8 crystals that contain lead, each with its maximum zone-centre phonon frequency without LO shift, longitudinal speed of sound and formation energy. The numbers come from my MACE-MPA-0 calculations in MACE.

| crystal | max. phonon at Γ, no LO shift (cm⁻¹) | longitudinal speed of sound (km/s) | formation energy (eV/atom) |
|---|---|---|---|
| CaZr2PbO6 (Cmmm) | 705.9 | 6.39 | -2.949 |
| PbTiO3 (cubic perovskite) | 458.3 | 6.07 | -2.434 |
| GePb3C2 (Imm2) | 400.6 | 3.25 | 1.082 |
| CaPbO2 (Pmma) | 295.3 | 3.42 | -2.036 |
| Pb2SeS (Pmn2_1) | 202.8 | 2.92 | -0.556 |
| CdPbSe2 (R-3m) | 139.8 | 3.18 | -0.525 |
| InPbO2 (P4/mmm) | 111.2 | 3.55 | -1.000 |
| PbTe (rock salt) | 33.5 | 2.89 | -0.432 |

CaZr2PbO6 has the highest longitudinal speed of sound in the table, 6.39 km/s. PbTe has the lowest, 2.89 km/s. A higher longitudinal speed of sound tends to go with a lower formation energy, though not in every case. Compare GePb3C2 and Pb2SeS. The longitudinal speed of sound of GePb3C2 is higher (3.25 km/s against 2.92 km/s), but its formation energy, 1.082 eV/atom, is higher than that of Pb2SeS, -0.556 eV/atom. Crystals that contain oxygen (4 of them) show a mean longitudinal speed of sound of 4.86 km/s. The others show 3.06 km/s.